For 9 crystals that contain silicon we calculated the density and volume per atom with PET-OMat-S, using UPET 0.3.1. The results are collected in the table below. The mean atomic mass is listed for reference only. It is taken from the formula and was not calculated.

| crystal | structure | mean atomic mass (u) | density (g/cm³) | volume per atom (Å³) |
|---|---|---|---|---|
| SiSn3O8 | R-3 | 42.7 | 6.8 | 10.4 |
| Zr2SiGeO8 | Cmm2 | 34.3 | 5.2 | 10.9 |
| Co3NiSi8 | Pmmm | 38.3 | 5.0 | 12.8 |
| Ti4Si3Ge | Cmmm | 43.5 | 4.8 | 15.1 |
| TiSiSnC | Pmm2 | 51.7 | 4.9 | 17.7 |
| MnCu2SiS4 | Pmn2_1 | 42.3 | 3.8 | 18.6 |
| Mg8Si3Ge | Pm-3m | 29.3 | 2.3 | 21.6 |
| SiGe | Pbcm | 50.4 | 3.8 | 22.0 |
| Si7GeSn2 | Cm | 50.7 | 3.6 | 23.3 |

- The table shows an inverse tendency between volume per atom and density. A larger volume per atom mostly comes with a lower density.
- TiSiSnC and Ti4Si3Ge go against this tendency. The volume per atom of TiSiSnC (17.7 Å³) is larger than that of Ti4Si3Ge (15.1 Å³), yet its density (4.9 g/cm³) is higher than the density of Ti4Si3Ge (4.8 g/cm³).
- Density is the mean atomic mass divided by the volume per atom. With the mass in u and the volume in Å³, multiplying by 1.6605 gives the density in g/cm³.
- The largest volume per atom in the table belongs to Si7GeSn2, and the smallest volume per atom belongs to SiSn3O8.